The table lists the density of states near the Fermi level and distance to the site's neighbours of 9 point defects in crystals that contain gold, calculated with PBEsol in the unnamed code.

| crystal | crystal structure | defect | DOS within 0.4 eV of the Fermi level (states/eV per atom) | mean distance to neighbours (Å) |
|---|---|---|---|---|
| In2CuAu3 | P4mm | Hg-doped, cell of 24 atoms | 0.30 | 2.912 |
| Ag3Au | I4/mmm | Cu-doped, cell of 32 atoms | 0.27 | 2.822 |
| AuSn | NiAs type | Zn-doped, cell of 32 atoms | 0.33 | 2.813 |
| In2CoAu2 | P3m1 | Cu-doped, cell of 30 atoms | 0.77 | 2.784 |
| Sr2AlGa3Au4 | C222 | In-doped, cell of 30 atoms | 0.42 | 2.761 |
| BeAu | P2_13 | In-doped, cell of 32 atoms | 0.13 | 2.698 |
| Au2PdSn3 | R-3c | Ni-doped, cell of 24 atoms | 0.39 | 2.698 |
| In2AuSb3 | Imm2 | Si-doped, cell of 30 atoms | 0.46 | 2.606 |
| SrAuSi3 | I4mm | Pd-doped, +0.75% biaxial strain in the (001) plane, cell of 45 atoms | 0.27 | 2.429 |

The largest distance to the site's neighbours is found for Hg-doped In2CuAu3 and the smallest for Pd-doped SrAuSi3, with 2.912 Å and 2.429 Å. No clear link between the distance to the site's neighbours and the density of states near the Fermi level appears in these data.